### Effective electron mass, effective hole mass and volume per atom of crystals of space group P3m1

In this table, 8 crystals of space group P3m1 appear with their effective electron mass, effective hole mass and volume per atom. None of the numbers were measured. All were calculated with PBEsol in GPAW.

```
crystal,electron mass (mₑ),hole mass (mₑ),volume per atom (Å³)
Zr2HfSiC4,0.508,1.17,14.6
Mg3ZnO4,0.301,1.01,11.9
BePbSeS,0.421,0.42,23.8
Zn6SeS5,0.157,0.41,19.7
Al6SbAs5,0.317,0.28,23.9
BeCd2TeSe2,0.100,0.23,26.0
MgPb2SeS2,0.253,0.19,23.8
MgCd5Te3Se3,0.063,0.18,30.6
```

- Across the table, a smaller volume per atom is mostly found in crystals whose effective hole mass is larger.
- Not every pair follows this. Al6SbAs5 has a larger effective hole mass than MgPb2SeS2, 0.28 mₑ against 0.19 mₑ, yet its volume per atom is larger: 23.9 Å³ against 23.8 Å³.
- For the crystals that contain selenium, 5 in number, the mean volume per atom is 24.8 Å³. The rest come to 16.8 Å³.
- The largest volume per atom in the table belongs to MgCd5Te3Se3, at 30.6 Å³, and the smallest to Mg3ZnO4, at 11.9 Å³.